# Table of sheets that contain iodine with their computed band gap and mean nearest-neighbour distance

For 18 sheets that contain iodine we calculated the band gap and mean nearest-neighbour distance with PBEsol in Quantum ESPRESSO, and the table collects the results.

```
crystal   band gap (eV)  mean nearest-neighbour distance (Å)
WIN                0.00                                 2.31
LaI2               0.00                                 3.32
NiICl              0.00                                 2.50
CoI2               0.00                                 2.61
Au2IBr             0.61                                 2.77
NaGaI4             1.01                                 2.82
Hf2IBrN2           1.02                                 2.41
Zn2PI              1.09                                 2.39
CrI3               1.24                                 2.69
NaInI4             1.48                                 2.94
Cu2IBr             1.51                                 2.49
NaScI4             1.53                                 2.90
Ag2IBr             1.63                                 2.75
NaAlI4             1.75                                 2.80
SnPb3I8            2.08                                 3.19
GePb3I8            2.24                                 3.12
LiIO4              2.57                                 1.83
Na2IBr             4.13                                 2.91
```

Sorting by mean nearest-neighbour distance tells you little about the band gap. The two don't follow each other in any obvious way in this set.